Calculated values of band gap, mean nearest-neighbour distance and formation energy for 10 crystals of space group P2/m that contain oxygen are collected in the table. All calculations used PBE and were run in GPAW.

```
crystal    band gap (eV)  mean nearest-neighbour distance (Å)  formation energy (eV/atom)
Mg5ZnO6              3.4                                 2.12                     -2.4525
HfTi3O8              2.0                                 1.99                     -3.0818
HfSi2GeO8            1.9                                 1.85                     -2.4118
Zn4SiSnO8            1.6                                 1.94                     -1.5950
HfSn3O8              1.5                                 2.09                     -2.0915
TlCu7O4              0.5                                 1.94                     -0.3866
Cu7AuO4              0.3                                 1.89                     -0.3109
VAlCu4O8             0.0                                 1.91                     -1.2458
Ru3WO8               0.0                                 1.94                     -1.2727
IrRu2WO8             0.0                                 1.96                     -1.2026
```

Mg5ZnO6 and HfSi2GeO8 have nearly the same formation energy, -2.4525 eV/atom and -2.4118 eV/atom, but clearly different values of band gap, 3.4 eV and 1.9 eV. The band gap broadly decreases as the formation energy increases across the table. One departure from this trend concerns TlCu7O4 and Ru3WO8. Although the formation energy of TlCu7O4 is higher (-0.3866 eV/atom versus -1.2727 eV/atom), its band gap is larger (0.5 eV versus 0.0 eV). Of the crystals listed, 3 contain copper. Their band gap averages 0.3 eV, that of the others 1.5 eV.